Listed below are 13 crystals that contain nickel with their density, formation energy and volume per atom. The values were calculated in CP2K at the PBE level.

| crystal | density (g/cm³) | formation energy (eV/atom) | volume per atom (Å³) |
|---|---|---|---|
| In2NiAu (P2/m) | 9.838 | -0.1615 | 20.477 |
| Al5NiAg2 (Pmm2) | 5.386 | -0.0856 | 15.776 |
| NiPd2Si6 (Immm) | 5.257 | -0.2284 | 15.444 |
| Ti2TaNiPd2Ge3 (Amm2) | 9.162 | -0.5378 | 15.428 |
| HfNiSi2 (Pmma) | 8.045 | -0.4891 | 15.137 |
| Al5Ni (R-3c) | 3.562 | -0.0898 | 15.042 |
| Ti4Ni4Si2GeSn (Pm) | 6.485 | -0.6239 | 14.377 |
| Ni2PdIrSi4 (Pm) | 8.078 | -0.5191 | 13.576 |
| Ni3IrSi2Ge2 (I4mm) | 8.905 | -0.2858 | 13.280 |
| CoNi3Si8 (Pm-3m) | 4.821 | -0.3718 | 13.194 |
| Ni3Pt3Si2 (Pmmm) | 13.068 | -0.3978 | 12.985 |
| Co3NiSi8 (Pmmm) | 4.934 | -0.3891 | 12.907 |
| CoNiSiGe (Pmm2) | 7.324 | -0.2240 | 12.377 |

Within this table, no clear connection was found between the volume per atom of a crystal and its formation energy. Splitting the table into the 9 crystals that contain silicon and the rest gave mean volumes per atom of 13.697 Å³ and 16.681 Å³.